## Table of bulk modulus, lattice parameter b and volume per atom for crystals of space group P2/m that contain sulfur

For 12 crystals of space group P2/m that contain sulfur, the table lists bulk modulus, lattice parameter b and volume per atom as calculated at the PET-OMat-S+D3(BJ) level in UPET. The mean atomic mass needs no calculation. I derived it from the formula of each crystal.

| crystal | bulk modulus (GPa) | mean atomic mass (u) | b (Å) | volume per atom (Å³) |
|---|---|---|---|---|
| BiSbSe2S | 36.46 | 104.15 | 4.03 | 26.5 |
| Sb4Se3S3 | 35.84 | 82.01 | 3.96 | 25.2 |
| Ca2Mg4Se3S3 | 66.22 | 42.54 | 3.85 | 20.2 |
| Ga4TeSe2S | 30.17 | 74.56 | 3.82 | 25.2 |
| HfSnSe2S2 | 37.68 | 86.54 | 3.70 | 23.7 |
| ZrSn3S8 | 38.54 | 58.65 | 3.66 | 22.5 |
| ZrSnS4 | 39.86 | 56.36 | 3.64 | 22.3 |
| PtSnS4 | 47.85 | 73.67 | 3.63 | 19.8 |
| HfPtS4 | 43.92 | 83.64 | 3.59 | 19.9 |
| ZrHf2TiS8 | 45.48 | 62.71 | 3.56 | 20.8 |
| GeSnS4 | 38.86 | 53.26 | 3.55 | 21.4 |
| FeSeS | 148.96 | 55.63 | 3.46 | 14.7 |

The bulk modulus ranges from 30.17 GPa for Ga4TeSe2S to 148.96 GPa for FeSeS. Where the bulk modulus is higher, the volume per atom tends to be smaller. The tendency does not hold for BiSbSe2S and Ga4TeSe2S. Although BiSbSe2S has the higher bulk modulus, 36.46 GPa compared with 30.17 GPa, its volume per atom of 26.5 Å³ is larger than the 25.2 Å³ of Ga4TeSe2S.